## Table of density, volume per atom and minimum direct gap for crystals of three elements

This page collects calculated density, volume per atom and minimum direct gap for 7 crystals of three elements. The calculations used PBE in Quantum ESPRESSO.

```
crystal	structure	density (g/cm³)	volume per atom (Å³)	minimum direct gap (eV)
Zn3CdTe4	P3m1	5.45	31.2	0.771
BaZnSe2	P3m1	4.32	34.6	0.994
ScIn2N3	Cmc2_1	5.66	15.5	1.629
La3ScO6	R-3	5.53	16.7	4.066
Ga2InN3	I4/mmm	7.48	11.0	1.220
Li6Br3N	C2/m	2.58	19.0	2.411
SiGeO4	Ima2	2.18	20.9	3.921
```

The highest density in the table belongs to Ga2InN3, at 7.48 g/cm³. The lowest belongs to SiGeO4, at 2.18 g/cm³. The volume per atom and the density tend to move in opposite directions. Zn3CdTe4 breaks the pattern when set beside Li6Br3N. Its volume per atom is larger (31.2 Å³ against 19.0 Å³). Its density, however, is higher (5.45 g/cm³ against 2.58 g/cm³). The atoms of Zn3CdTe4 take up more room than those of Li6Br3N. Even so, Zn3CdTe4 is denser. Its atoms weigh 102.4 u on average, while those of Li6Br3N weigh 29.5 u. The heavier atoms fully account for the higher density.